Mean nearest-neighbour distance and band gap in crystals of space group Pm

Values of mean nearest-neighbour distance and band gap are given for 14 crystals of space group Pm. All were obtained from rSCAN calculations performed with VASP 6.6.1. Some of the crystals considered exist only on paper, and calculations of this type do not show whether all of them can be produced.

```
crystal        mean nearest-neighbour distance (Å)  band gap (eV)
Nb2SnPb3O9                                    2.05           2.22
ScAlIn2N4                                     2.01           1.61
YGaIn2N4                                      2.07           1.04
Ga3In2Sb3N8                                   2.00           0.22
HfTi2Ni2Si3                                   2.38           0.00
HfTi3Si3Ge                                    2.52           0.00
Al5CuRh2                                      2.55           0.00
Al5Ni2Cu                                      2.47           0.00
Al5Co2Cu                                      2.45           0.00
Pt4SiGe3                                      2.46           0.00
Al5CuPt2                                      2.54           0.00
Ni2PdPtSi2Ge2                                 2.35           0.00
Ni2PtIrSi2Ge2                                 2.34           0.00
CoNi2PtSi2Ge2                                 2.31           0.00
```

The mean nearest-neighbour distance tends to fall as the band gap rises across the table. Nb2SnPb3O9 departs from this tendency: its band gap is larger than that of Ga3In2Sb3N8 (2.22 eV against 0.22 eV), yet its mean nearest-neighbour distance is larger (2.05 Å against 2.00 Å). The mean nearest-neighbour distance ranges from 2.00 Å for Ga3In2Sb3N8 to 2.55 Å for Al5CuRh2.